We calculated the effective electron mass, minimum direct gap and formation energy of 10 crystals of four elements with PBE in GPAW 26.7.0 and give the results in the table.

```
crystal	electron mass (mₑ)	minimum direct gap (eV)	formation energy (eV/atom)
SiGeSn2O8 (Immm)	0.21	1.2	-1.7655
K2SnPbCl6 (P4/mmm)	0.24	1.3	-1.4293
ZnPb2Se2S (Cm)	0.32	1.4	-0.5204
HfIn2GeO7 (Cm)	0.36	2.4	-2.0321
Rb2Al2SO3 (R-3m)	0.37	3.1	-2.1590
Sr2ZrSnO6 (Pmna)	0.39	2.6	-2.7580
HfTiGe2O6 (Pmm2)	0.47	2.2	-2.2097
CsRbMg2I6 (P-6m2)	0.59	3.2	-1.3894
Na3NbH6O7 (R3)	0.61	4.8	-1.5936
Li4SiGeSe6 (Cm)	0.69	1.8	-0.8337
```

The formation energy is highest for ZnPb2Se2S (-0.5204 eV/atom) and lowest for Sr2ZrSnO6 (-2.7580 eV/atom). The formation energies do not follow the minimum direct gaps in any clear way in these data. Taking only the 6 crystals that contain oxygen, the mean formation energy comes to -2.0863 eV/atom, against -1.0432 eV/atom for the remaining ones.